Here you will find 6 films with (010) faces together with their electron affinity, band gap and ionisation energy. Every value comes from an HSE06@PBE calculation run in GPAW 26.7.0. Structure relaxation was done in an earlier step, using PBEsol.

| crystal | crystal structure | film | electron affinity (eV) | band gap (eV) | ionisation energy (eV) |
|---|---|---|---|---|---|
| MgZn2CdO4(010) | Cm | 5.0 Å | 3.9 | 3.12 | 7.1 |
| MgZnO2(010) | Pmc2_1 | 11.2 Å | 3.2 | 3.50 | 6.7 |
| Cd3TeSeS(010) | Cm | 4.3 Å | 3.4 | 2.82 | 6.2 |
| ZnBe2CdTe3Se(010) | Cm | 4.1 Å | 2.6 | 3.45 | 6.1 |
| NaHO(010) | P2_1/m | 6.7 Å | 1.3 | 4.27 | 5.6 |
| NaBiS2(010) | Fdd2 | 8.7 Å | 3.7 | 1.32 | 5.0 |

Looking at electron affinity and band gap side by side, most crystals with a larger electron affinity show a smaller band gap. An example that goes the other way: the electron affinity of MgZn2CdO4(010) (3.9 eV) is larger than that of Cd3TeSeS(010) (3.4 eV), and still MgZn2CdO4(010) has a larger band gap, 3.12 eV compared with 2.82 eV.